**Calculated minimum optical phonon frequency, maximum zone-centre phonon frequency without LO shift and mean nearest-neighbour distance of crystals that contain niobium**

The table below lists the minimum optical phonon frequency, maximum zone-centre phonon frequency without LO shift and mean nearest-neighbour distance of 17 crystals that contain niobium, all of which I calculated with SevenNet-0 in SevenNet.

| crystal | structure | min. optical phonon at Γ (cm⁻¹) | max. phonon at Γ, no LO shift (cm⁻¹) | mean nearest-neighbour distance (Å) |
|---|---|---|---|---|
| NbMo3 | P4/mmm | 89.1 | 193.2 | 2.774 |
| TaNb2Co8Mo | P3m1 | 54.8 | 314.6 | 2.485 |
| Ba2TiNbS6 | P-3m1 | −48.0 | 353.5 | 2.657 |
| HfTaNbN3 | Imm2 | −118.6 | 462.7 | 2.190 |
| Nb3RuO8 | R-3 | −92.8 | 516.4 | 2.052 |
| Nb4As3C | Pmmm | −261.6 | 520.8 | 2.409 |
| Zr2NbO6 | Immm | 63.1 | 534.8 | 2.192 |
| TaNb5N6 | Imm2 | 112.2 | 587.9 | 2.232 |
| ZrNbSn2O6 | P4/mmm | −168.7 | 634.0 | 2.228 |
| LuNbO4 | P-4m2 | −120.3 | 634.1 | 2.109 |
| NbAlPb2O6 | P4/mmm | −117.1 | 657.9 | 2.108 |
| Hf6TaNbC8 | C2/m | 81.6 | 660.8 | 2.290 |
| LaNbSn2O6 | R-3 | −59.0 | 663.0 | 2.145 |
| K2NbSbO6 | Fm-3m | 123.6 | 774.9 | 2.188 |
| LiNbO3 | R3c | 134.2 | 837.3 | 1.942 |
| YNbO4 | Imm2 | 37.0 | 848.7 | 1.971 |
| Na3TaNb2O9 | Cmmm | −152.2 | 882.6 | 2.162 |

Of all the crystals in the table, NbMo3 has the largest mean nearest-neighbour distance (2.774 Å) and LiNbO3 the smallest (1.942 Å). The maximum zone-centre phonon frequency without LO shift and the mean nearest-neighbour distance mostly move in opposite directions: when the maximum zone-centre phonon frequency without LO shift is higher, the mean nearest-neighbour distance is usually smaller. For Hf6TaNbC8 and Nb3RuO8, the relation is reversed. The maximum zone-centre phonon frequency without LO shift of Hf6TaNbC8 is higher (660.8 cm⁻¹ against 516.4 cm⁻¹), but its mean nearest-neighbour distance is larger (2.290 Å against 2.052 Å).

Where the table gives a negative phonon frequency, the frequency is really imaginary. I take this to mean that the structure is not stable in this form.